### Computed volume per atom and band gap for a set of crystals that contain gallium

Each row of the table is one of 12 crystals that contain gallium, with its volume per atom and band gap as obtained from r2SCAN+D3(BJ)-ATM calculations in the unnamed code.

\begin{tabular}{lrr}
\hline
crystal & volume per atom (Å³) & band gap (eV) \\
\hline
GaSb (zinc blende) & 28.5 & 0.512 \\
AlGaIn4N6 (Cm) & 13.8 & 0.824 \\
GaInBiAs (R3m) & 29.8 & 0.000 \\
GaIn3BiAs3 (Amm2) & 29.0 & 0.000 \\
Ga2SbP (I-42d) & 23.8 & 1.268 \\
AlGaTeSe2 (R3m) & 23.6 & 0.000 \\
Sc3Al3Ga2In3BN12 (P3) & 12.2 & 1.649 \\
Al2GaInN4 (I-4) & 11.7 & 2.593 \\
AlGaCu2O4 (P-3m1) & 10.3 & 1.749 \\
Ga2SeS (Cm) & 23.2 & 1.727 \\
Ga2O3 (R3m) & 10.1 & 2.747 \\
GaInCu2O4 (C2/m) & 12.2 & 0.860 \\
\hline
\end{tabular}

Looking at the volume per atom column, GaInBiAs comes out on top with 29.8 Å³ and Ga2O3 at the bottom with 10.1 Å³. The band gap mostly runs against the volume per atom, so that a larger volume per atom tends to come with a smaller band gap. This does not hold for Ga2SeS and GaInCu2O4. Although Ga2SeS has the larger volume per atom of the two (23.2 Å³ against 12.2 Å³), its band gap is larger, at 1.727 eV against 0.860 eV. The 3 crystals that contain oxygen have a mean volume per atom of 10.9 Å³, against 21.7 Å³ for the rest. Compare Ga2SbP and AlGaTeSe2: the volume per atom is nearly equal (23.8 Å³ and 23.6 Å³), yet the band gap differs clearly (1.268 eV and 0.000 eV).